## Computed formation energy and lattice parameter a for crystals of space group P-4m2 that contain phosphorus

The formation energy and lattice parameter a of 14 crystals of space group P-4m2 that contain phosphorus are listed in the table below. All values were calculated with PET-OMat-S in UPET.

| crystal | formation energy (eV/atom) | a (Å) |
|---|---|---|
| Mg2PCl | -0.6946 | 4.009 |
| BSbP2 | 0.1673 | 3.163 |
| Al3InP4 | -0.5188 | 3.967 |
| Al2Ga3InP6 | -0.4460 | 3.943 |
| Li2HfCoP2 | -0.6947 | 3.846 |
| GaInP2 | -0.3045 | 4.042 |
| AlPN2 | -0.1254 | 3.346 |
| Nb4Pt3P8 | -0.4689 | 3.628 |
| AlInP2 | -0.4200 | 4.044 |
| GaSbP2 | 0.1245 | 3.950 |
| Na2InCuP2 | -0.2702 | 4.123 |
| Fe2PCl | 0.0601 | 2.894 |
| Nb4Ir3P8 | -0.4609 | 3.684 |
| Li2CrCoP2 | -0.6157 | 3.709 |

The lattice parameter a is largest for Na2InCuP2 (4.123 Å) and smallest for Fe2PCl (2.894 Å). A clear correlation between formation energy and lattice parameter a is not found in the present data.

Calculations of this kind do not show whether all of these crystals can be made, and some of them exist only on paper.